**Point defects in crystals that contain lead compared by maximum gap near the Fermi level and substitution energy**

Below are 11 point defects in crystals that contain lead. Their maximum gap near the Fermi level and substitution energy were calculated using PBEsol as implemented in Quantum ESPRESSO.

```
crystal	crystal structure	defect	max. gap near the Fermi level (eV)	substitution energy (eV)
PbF2	R-3m	S-doped, −3% biaxial strain in the (111) plane, cell of 24 atoms	3.0	5.41
PbBrF	P4/nmm	Cl-doped, cell of 24 atoms	2.6	-0.22
TiSnPb2O6	P4mm	Ta-doped, cell of 40 atoms	2.3	-3.39
PbTiO3	P4mm	Bi-doped, cell of 30 atoms	2.0	1.12
PbCl2	Pnma	Au-doped, cell of 24 atoms	2.0	3.60
PbI2	–	Tl-doped, sheet, cell of 36 atoms	1.9	1.12
Sc2SnPbO6	R3	Ti-doped, cell of 30 atoms	0.9	1.52
PbSb2Te4	–	Ag-doped, sheet, cell of 28 atoms	0.7	1.11
Pb2TeS	R-3m	Bi-doped, cell of 28 atoms	0.2	1.66
Pb3SeS2	I4/mmm	I-doped, cell of 30 atoms	0.2	0.46
SiPbC2	P3m1	Al-doped, cell of 48 atoms	0.2	0.04
```

S-doped PbF2 has the highest substitution energy in the table (5.41 eV), and Ta-doped TiSnPb2O6 the lowest substitution energy (-3.39 eV). Knowing the substitution energy of a crystal here says little about its maximum gap near the Fermi level. Of the crystals listed, 3 contain oxygen. Their mean substitution energy is -0.25 eV, compared with 1.65 eV for the rest.

The energies are for neutral defects, taking the pure elements as the source and sink of atoms.